# Band gaps for a set of crystals of space group Pnnm

Listed below are the band gaps of 11 crystals of space group Pnnm, as calculated with G0W0@PBEsol in VASP. The geometries come from an earlier relaxation with PBEsol. Mean atomic masses are derived from the formulas and do not come from the calculations.

```json
[
  {"crystal": "OsSe2", "mean atomic mass (u)": 116.06, "band gap (eV)": 0.3},
  {"crystal": "OsAs2", "mean atomic mass (u)": 113.36, "band gap (eV)": 1.0},
  {"crystal": "RuSe2", "mean atomic mass (u)": 86.34, "band gap (eV)": 0.6},
  {"crystal": "OsP2", "mean atomic mass (u)": 84.06, "band gap (eV)": 1.0},
  {"crystal": "RuAs2", "mean atomic mass (u)": 83.64, "band gap (eV)": 0.8},
  {"crystal": "FeSe2", "mean atomic mass (u)": 71.26, "band gap (eV)": 0.7},
  {"crystal": "FeAs2", "mean atomic mass (u)": 68.56, "band gap (eV)": 0.4},
  {"crystal": "RuP2", "mean atomic mass (u)": 54.34, "band gap (eV)": 0.7},
  {"crystal": "FeP2", "mean atomic mass (u)": 39.26, "band gap (eV)": 0.5},
  {"crystal": "CaCl2", "mean atomic mass (u)": 36.99, "band gap (eV)": 8.4},
  {"crystal": "SiC", "mean atomic mass (u)": 20.05, "band gap (eV)": 0.9}
]
```

Of all entries, CaCl2 has the largest band gap (8.4 eV) and OsSe2 the smallest (0.3 eV). Sorting the entries by mean atomic mass does not put them in any recognisable order of band gap.